We calculated the Poisson's ratio and minimum optical phonon frequency of 6 crystals that contain selenium with PET-OMat-S+D3(BJ), using UPET, and the results are collected in the following table.

| crystal | structure | Poisson's ratio | min. optical phonon at Γ (cm⁻¹) |
|---|---|---|---|
| ZrSn2Se2S4 | P3m1 | 0.259 | 24.1 |
| ScSb3Te4Se2 | R3m | 0.259 | 22.2 |
| GeSnSeS3 | P3m1 | 0.276 | 31.4 |
| HgSnSe2 | Cm | 0.293 | 35.7 |
| As3PSe6 | Pm | 0.265 | 55.2 |
| NbSeSBr2 | P-1 | 0.252 | 69.5 |

The Poisson's ratio is highest for HgSnSe2 (0.293) and lowest for NbSeSBr2 (0.252). No clear relation between the Poisson's ratio and the minimum optical phonon frequency is apparent in these data.